## Results for nickel-doped crystals: distance to the site's neighbours and change in volume per atom

The table below collects the distance to the site's neighbours and change in volume per atom of 7 nickel-doped crystals, all of which were calculated with HSE06 in the unnamed code.

```
crystal	crystal structure	defect	mean distance to neighbours (Å)	change in volume (%)
LiTaO3	R3c	Ni-doped, cell of 40 atoms	1.89	-1.855
NbAl3	I4/mmm	Ni-doped, cell of 36 atoms	2.78	-0.453
Al5Mo	R-3c	Ni-doped, cell of 48 atoms	2.72	-0.610
AlIr	CsCl type	Ni-doped, cell of 32 atoms	2.52	-0.489
Zn2Al7	P-31m	Ni-doped, cell of 27 atoms	2.75	-2.201
PdTe2	CdI2 type	Ni-doped, cell of 27 atoms	2.59	-0.643
Nb3Pt	Pm-3n	Ni-doped, cell of 32 atoms	2.83	-0.666
```

Of all the crystals listed, Ni-doped NbAl3 shows the largest change in volume per atom (-0.453 %), while the smallest change in volume per atom belongs to Ni-doped Zn2Al7 (-2.201 %). No clear relation between the change in volume per atom and the distance to the site's neighbours emerges from these results.